Values of electron affinity and net spin moment per atom for films with (100) faces

Below are 8 films with (100) faces. Their electron affinity and net spin moment per atom come from calculations with PBE, run in the unnamed code.

```
crystal         crystal structure    film  electron affinity (eV)  net moment per atom (μB)
TiVO4(100)                 Pmn2_1   4.4 Å                     5.3                     0.165
Sr2NiMoO6(100)               I4/m   5.6 Å                     3.5                     0.200
Sr2NiWO6(100)                I4/m  11.2 Å                     4.7                     0.200
YTiO3(100)                   Pnma   5.7 Å                     3.1                     0.200
CoCu2O3(100)                 Pmmn   3.8 Å                     5.7                     0.499
VMnO4(100)                 Pmn2_1   4.3 Å                     6.0                     0.667
MgCoO2(100)                Pmn2_1   9.8 Å                     3.7                     0.750
GdScO3(100)                  Pnma   5.8 Å                     2.8                     1.400
```

We find no clear trend connecting electron affinity and net spin moment per atom for these crystals. For the net spin moment per atom, the two ends of the range are GdScO3(100) and TiVO4(100). GdScO3(100) sits at the top with 1.400 μB, and TiVO4(100) sits at the bottom with 0.165 μB.